The change in volume per atom, distance to the site's neighbours and substitution energy of platinum-doped crystals

The table below lists the change in volume per atom, distance to the site's neighbours and substitution energy of 6 platinum-doped crystals, calculated with MACE-MPA-0 in MACE 0.3.16.

| crystal | crystal structure | defect | change in volume (%) | mean distance to neighbours (Å) | substitution energy (eV) |
|---|---|---|---|---|---|
| HfNi5 | F-43m | Pt-doped, cell of 24 atoms | 2.043 | 2.46 | −0.38 |
| Co | hcp | Pt-doped, cell of 36 atoms | 1.619 | 2.55 | −0.12 |
| HfFe2 | cubic Laves | Pt-doped, cell of 24 atoms | 1.411 | 2.58 | −0.73 |
| Al2Cu | I4/mcm | Pt-doped, cell of 24 atoms | 1.357 | 2.60 | −1.90 |
| Os | hcp | Pt-doped, cell of 36 atoms | −0.010 | 2.74 | 0.30 |
| Zn2C | rutile | Pt-doped, cell of 24 atoms | −0.294 | 2.13 | −0.35 |

In this table, the distance to the site's neighbours and the change in volume per atom show no clear relation to each other.